# Calculated minimum optical phonon frequency and mean nearest-neighbour distance of crystals that contain indium

This table contains 14 crystals that contain indium. Their minimum optical phonon frequency and mean nearest-neighbour distance were computed in UPET with PET-MAD-S 1.6.

| crystal | min. optical phonon at Γ (cm⁻¹) | mean nearest-neighbour distance (Å) |
|---|---|---|
| In2B3N5 (C2) | 102 | 1.609 |
| InBN2 (P3m1) | 184 | 1.704 |
| GaInB2N4 (P4/mmm) | -705 | 1.810 |
| Sc2Ga2InN5 (Immm) | -237 | 2.153 |
| In2Cu2Se3S (C2) | 55 | 2.394 |
| Al3In2As3P2 (Imm2) | 53 | 2.462 |
| Al2GaInSe6 (R3) | 73 | 2.555 |
| In5As2P3 (C2) | 67 | 2.574 |
| Li4InGe (P-6m2) | -100 | 2.641 |
| AlGa4InSb6 (P3m1) | 26 | 2.674 |
| GaIn2SbAs2 (I4mm) | -98 | 2.722 |
| InW3 (Fm-3m) | 80 | 2.799 |
| Li2AlIn (Heusler) | 132 | 2.819 |
| GaIn3Se4 (Cmmm) | -56 | 2.866 |

The values show no evident connection between the minimum optical phonon frequency and the mean nearest-neighbour distance. Of all entries, InBN2 has the highest minimum optical phonon frequency, at 184 cm⁻¹, while GaInB2N4 has the lowest, at -705 cm⁻¹. The phonon frequencies are tabulated with imaginary frequencies given a negative sign. An imaginary frequency signals that the structure, as set up, is not stable. It is not shown by calculations of this kind whether all of these crystals can be made, and some of them exist only on paper.